This table collects the maximum atomic spin moment and density of states near the Fermi level of 8 films that contain rubidium. Each value was calculated in VASP with PBEsol.

```
crystal,crystal structure,film,max. spin moment of an atom (μB),DOS within 0.2 eV of the Fermi level (states/eV per atom)
RbSmTe2(11-20),R-3m,4.6 Å,5.29,2.109
RbSmS2(11-20),R-3m,6.2 Å,5.26,1.856
RbMnSb(100),P4/nmm,9.2 Å,3.64,0.795
RbFe2Bi2(101),I4/mmm,7.0 Å,2.58,0.827
RbZrFeAs2(100),I-4m2,6.3 Å,2.49,0.654
RbFe2As2(101),I4/mmm,10.7 Å,2.22,0.817
Rb2OsBr6(111),Fm-3m,6.0 Å,1.41,0.625
RbCuBr3(010),Pbcn,12.2 Å,0.39,0.376
```

With 5.29 μB, the maximum atomic spin moment of RbSmTe2(11-20) is the largest in the table. That of RbCuBr3(010), 0.39 μB, is the smallest. Crystals with a higher density of states near the Fermi level tend to have a larger maximum atomic spin moment as well. The comparison of RbFe2Bi2(101) with RbMnSb(100) departs from the trend: the density of states near the Fermi level is 0.827 states/eV per atom for RbFe2Bi2(101) and 0.795 states/eV per atom for RbMnSb(100), but the maximum atomic spin moment is 2.58 μB and 3.64 μB, so RbFe2Bi2(101) has the smaller value.